Point defects in crystals that contain indium: maximum atomic spin moment and change in volume per atom

Here we have 9 point defects in crystals that contain indium, and the table gives their maximum atomic spin moment and change in volume per atom as we calculate them with PBEsol in Quantum ESPRESSO 7.5.

| crystal | crystal structure | defect | max. spin moment of an atom (μB) | change in volume (%) |
|---|---|---|---|---|
| Al3InO6 | R3 | Cd-doped, cell of 40 atoms | 0.09 | 3.6 |
| AlGaIn2O6 | P-6m2 | Cd-doped, cell of 30 atoms | 0.09 | 0.6 |
| ScGa2InO6 | R3 | 25% Zn | 0.11 | 1.1 |
| Sc2GaInO6 | R3 | Cd-doped, cell of 40 atoms | 0.12 | 2.3 |
| Sr2In2O5 | Ima2 | 5% P | 0.32 | 2.9 |
| In2CuAgTe4 | I-4 | Ti-doped, cell of 32 atoms | 0.70 | -0.9 |
| InFe3C | Pm-3m | 25% Al | 1.05 | -2.0 |
| Al3Ga2InN6 | P3m1 | Fe-doped, cell of 36 atoms | 3.41 | 0.1 |
| LiInAg2 | Heusler | Mn-doped, cell of 32 atoms | 3.96 | 0.2 |

Maximum atomic spin moment and change in volume per atom tend to pull in opposite directions here: a larger maximum atomic spin moment usually comes with a smaller change in volume per atom. One exception shows up with Sr2In2O5 with 5% P and Cd-doped AlGaIn2O6: Sr2In2O5 with 5% P has the larger maximum atomic spin moment (0.32 μB against 0.09 μB), and still its change in volume per atom is larger, 2.9 % against 0.6 %.